Below are 19 crystals that contain nitrogen. Their longitudinal speed of sound, bulk modulus and volume per atom come from calculations with SevenNet-0 in SevenNet.

```
crystal            longitudinal speed of sound (km/s)  bulk modulus (GPa)  volume per atom (Å³)
MgIn2N2F2 (F-43m)                                4.69               78.76                14.999
InBPN (P3m1)                                     5.18               95.56                14.040
Sn3N4 (P6_3/m)                                   5.00              102.66                17.402
Hf3Ge3N8 (Cc)                                    4.95              112.97                14.683
Mg2SiSnN4 (P2_1)                                 7.52              140.65                12.494
Hf3Si3N8 (C2)                                    6.02              173.33                11.794
YSc2In2N5 (Imm2)                                 6.81              173.57                12.818
Si3Ge3N8 (R3)                                    8.97              220.06                10.612
GaN (rock salt)                                  7.27              244.01                 9.784
HfTi2N3 (P-3m1)                                  7.15              277.65                10.326
Ti5NbN6 (P-3m1)                                  8.71              279.97                 9.860
TaNbCN (Pmm2)                                    6.42              282.68                11.439
HfMoN2 (P-3m1)                                   5.79              291.06                10.868
HfTa2CN2 (P3m1)                                  5.37              300.71                11.306
HfTiTa2N4 (P2/m)                                 5.78              303.26                10.707
Nb2CN (P4/mmm)                                   7.71              310.77                11.186
TaNbN2 (P-62m)                                   6.82              326.82                11.021
Ta3NbN4 (C2)                                     6.36              330.66                11.003
WMo3N4 (P-6m2)                                   6.88              363.17                10.249
```

There is a trend in the table. Crystals with a larger volume per atom tend to have a lower longitudinal speed of sound. Mg2SiSnN4 does not fit the trend when compared with HfTiTa2N4. It has the larger volume per atom of the two (12.494 Å³ and 10.707 Å³). However, its longitudinal speed of sound is higher (7.52 km/s and 5.78 km/s). HfTa2CN2 and Nb2CN have almost the same volume per atom, 11.306 Å³ and 11.186 Å³. But their longitudinal speed of sound is clearly different: 5.37 km/s for HfTa2CN2 and 7.71 km/s for Nb2CN.